The data set covers 8 point defects in crystals that contain silicon. Their maximum atomic spin moment and gap between filled and empty levels are computed values, from PBEsol calculations run in VASP. All structures were relaxed with PBE in an earlier step, and were not relaxed again for these calculations.

```
crystal    crystal structure                                            defect  max. spin moment of an atom (μB)  gap between filled and empty levels (eV)
SiO2                      C2                        Ga-doped, cell of 24 atoms                             0.170                                      0.00
Si2GeN4                I-42d                       N vacancy, cell of 27 atoms                             0.201                                      0.00
Si3Ge3N8                  R3                      Si vacancy, cell of 27 atoms                             0.492                                      0.00
Ru4Si3Ge                  R3                        Mn-doped, cell of 32 atoms                             1.060                                      0.00
Y2Si3N4O3            P-42_1m                         B-doped, cell of 48 atoms                             0.138                                      0.11
MgZnSi2N4               P2_1  Si-on-N antisite (site 2 of 4), cell of 32 atoms                             0.180                                      0.12
Si3N4                  I-43d                  N interstitial, cell of 29 atoms                             0.302                                      0.38
Si5GeN8                   Pm                  N interstitial, cell of 43 atoms                             0.290                                      0.76
```

The maximum atomic spin moment of a crystal here gives little indication of its gap between filled and empty levels.